What follows is a table of 12 crystals of space group P-4m2. The minimum direct gaps in it were calculated at the PBE0 level with VASP. The crystal structures were relaxed beforehand with PBEsol, not with the method used for these values. Only the mean atomic mass is not a result of the calculations, since it is just the formula weight divided by the number of atoms.

| crystal | minimum direct gap (eV) | mean atomic mass (u) |
|---|---|---|
| ScGaN2 | 4.8 | 35.67 |
| ScTaO4 | 5.2 | 48.32 |
| HfTiO4 | 4.8 | 48.39 |
| LaNbO4 | 4.2 | 49.30 |
| Ca6As2Br3Cl3 | 3.3 | 52.60 |
| Ga3InP4 | 2.9 | 55.99 |
| HfSnO4 | 4.4 | 60.20 |
| CdZnS2 | 3.3 | 60.48 |
| CuAgCl2 | 2.8 | 60.58 |
| Ga2SbP | 1.6 | 73.05 |
| GaIn2Cu3Se6 | 1.5 | 80.32 |
| ZnCdSe2 | 2.6 | 83.93 |

There is a general tendency for the mean atomic mass to be lower when the minimum direct gap is larger, but it is a tendency, not a strict rule. HfSnO4 and Ca6As2Br3Cl3 go against the trend. The minimum direct gap is larger for HfSnO4 (4.4 eV versus 3.3 eV), but the mean atomic mass of HfSnO4 (60.20 u) is higher than that of Ca6As2Br3Cl3 (52.60 u). In this set, ScTaO4 has the largest minimum direct gap, 5.2 eV, and GaIn2Cu3Se6 the smallest, 1.5 eV. Among the 4 crystals that contain oxygen, the mean minimum direct gap is 4.7 eV. The remaining crystals give 2.9 eV.